# Band gaps for a set of crystals that contain sulfur

For 13 crystals that contain sulfur I computed the band gaps with HSE06 in VASP, and the results are collected in the table below. Before these calculations, all structures had been relaxed with r2SCAN. The mean atomic mass is included for reference and follows from the formula, not from any calculation.

| crystal | mean atomic mass (u) | band gap (eV) |
|---|---|---|
| Zn3HgSeS3 (R3m) | 71.49 | 2.086 |
| AlGaCu2Se2S2 (C2) | 55.73 | 2.198 |
| YCuS2 (P-4m2) | 54.14 | 2.504 |
| Mg7SeS6 (Imm2) | 31.53 | 3.988 |
| In2TeS (Pmn2_1) | 97.32 | 1.817 |
| SnPb5Se3S3 (Cm) | 123.98 | 0.732 |
| Zn2BeSeS2 (I-4m2) | 47.14 | 3.564 |
| CuBSeS (P-4) | 46.35 | 2.608 |
| Al2GaInS6 (P-6m2) | 43.09 | 1.246 |
| RuS2 (Pa-3) | 55.06 | 1.774 |
| Cr2HgS4 (spinel) | 61.83 | 0.986 |
| Pb8Te4SeS3 (R-3m) | 146.45 | 1.016 |
| Mg6SeS5 (P-62m) | 32.09 | 4.203 |

On the whole, a larger band gap goes along with a lower mean atomic mass in this set. This does not hold for AlGaCu2Se2S2 and Al2GaInS6: the band gap of AlGaCu2Se2S2 is larger (2.198 eV compared with 1.246 eV), but its mean atomic mass is higher, 55.73 u against 43.09 u.